This table brings together 7 crystals of space group P6/mmm that contain cobalt and reports their mean nearest-neighbour distance, net spin moment per atom and density, which we compute with PBEsol in the unnamed code. The formula alone determines the mean atomic mass, so this column is not a calculated result.

```
crystal   mean atomic mass (u)  mean nearest-neighbour distance (Å)  net moment per atom (μB)  density (g/cm³)
VCo6Ge6                   64.6                               2.4033                       0.1            8.700
MgGa6Co6                  61.2                               2.4636                       0.2            7.933
ZnCo                      62.2                               2.4328                       0.6            7.477
MnCoGe2                   64.8                               2.4201                       0.4            7.743
GaCo3Ge2                  65.3                               2.3903                       0.1            8.075
GdCo5                     75.3                               2.4691                       2.3            9.450
LaCo5                     72.3                               2.4972                       1.1            8.690
```

A larger net spin moment per atom usually goes with a larger mean nearest-neighbour distance, although the trend is not strict. Compare ZnCo with MgGa6Co6: the net spin moment per atom of ZnCo, 0.6 μB, exceeds that of MgGa6Co6, 0.2 μB, yet the mean nearest-neighbour distance of ZnCo, 2.4328 Å, is smaller than the 2.4636 Å of MgGa6Co6. The mean nearest-neighbour distance ranges from 2.3903 Å for GaCo3Ge2 to 2.4972 Å for LaCo5.